**Crystals that contain gallium: minimum direct gap and effective electron mass**

The table lists the minimum direct gap and effective electron mass of 16 crystals that contain gallium, calculated with GLLB-SC in GPAW 26.7.0. The calculations were performed on structures relaxed beforehand with PBEsol. Unlike the other columns, the mean atomic mass is determined by the formula alone and was not calculated.

| crystal | structure | minimum direct gap (eV) | mean atomic mass (u) | electron mass (mₑ) |
|---|---|---|---|---|
| GaAgTe2 | I-42d | 0.824 | 108 | 0.063 |
| Ga3As2P | Pmm2 | 1.579 | 65 | 0.077 |
| GaIn3P4 | P-43m | 1.714 | 67 | 0.097 |
| GaIn3P4 | Amm2 | 1.367 | 67 | 0.102 |
| AlGaIn2N4 | Cm | 1.442 | 48 | 0.139 |
| Ga3AlN4 | I-42m | 3.816 | 37 | 0.228 |
| GaInO3 | R3c | 3.720 | 47 | 0.241 |
| Na2Ga2Te3Se | Fmm2 | 1.264 | 81 | 0.246 |
| ScAlGa2N4 | P-42m | 4.578 | 33 | 0.275 |
| AlGaAsP | Pmm2 | 2.351 | 51 | 0.333 |
| Al2GaInO6 | R3 | 5.483 | 33 | 0.365 |
| AlGaO3 | R-3 | 6.772 | 29 | 0.376 |
| ScGaO3 | P6_3/mmc | 5.452 | 33 | 0.425 |
| YScGa2O6 | P2_1/c | 4.614 | 37 | 0.451 |
| ScAl2GaO6 | R3 | 7.746 | 26 | 0.482 |
| GaF3 | R-3c | 8.988 | 32 | 0.570 |

- Mean atomic mass and minimum direct gap are negatively correlated in this set: crystals whose mean atomic mass is higher mostly have a smaller minimum direct gap.
- One exception concerns GaIn3P4 (P-43m) and AlGaIn2N4. The mean atomic mass is higher for GaIn3P4 (P-43m) (67 u) than for AlGaIn2N4 (48 u), whereas the minimum direct gap is larger for GaIn3P4 (P-43m) (1.714 eV) than for AlGaIn2N4 (1.442 eV).
- Separating the 6 crystals that contain oxygen from the others gives mean minimum direct gaps of 5.631 eV and 2.792 eV, respectively.
- The minimum direct gap ranges from 0.824 eV for GaAgTe2 to 8.988 eV for GaF3.

Whether each of these crystals can actually be made is not established by such calculations. Some are known only on paper.